Calculations with PBE in ABINIT supply the formation energy, density, band gap and volume per atom of the 6 crystals that contain lanthanum shown below. As a rule, PBE gives slightly larger volumes than are measured, and therefore slightly lower densities.

| crystal | structure | formation energy (eV/atom) | density (g/cm³) | band gap (eV) | volume per atom (Å³) |
|---|---|---|---|---|---|
| LaIr2Si2 | I4/mmm | -1.02 | 10.8 | 0.000 | 17.79 |
| LaRu2Si2 | I4/mmm | -0.86 | 7.3 | 0.000 | 17.99 |
| Ba2LaTaO6 | P4/mmm | -2.82 | 6.7 | 0.000 | 17.01 |
| LaYO3 | P3m1 | -3.42 | 6.0 | 4.035 | 15.21 |
| LaNbSi2O8 | I-4m2 | -2.75 | 4.8 | 2.305 | 12.11 |
| LaScAl2O6 | P-3m1 | -3.07 | 4.6 | 3.554 | 12.07 |

- The formation energy ranges from -3.42 eV/atom for LaYO3 to -0.86 eV/atom for LaRu2Si2.
- Crystals with a larger band gap tend, on the whole, to have a lower formation energy.
- An exception is found in LaNbSi2O8 and Ba2LaTaO6. The band gap of LaNbSi2O8 is larger (2.305 eV against 0.000 eV), but its formation energy, at -2.75 eV/atom, is higher than that of Ba2LaTaO6, at -2.82 eV/atom.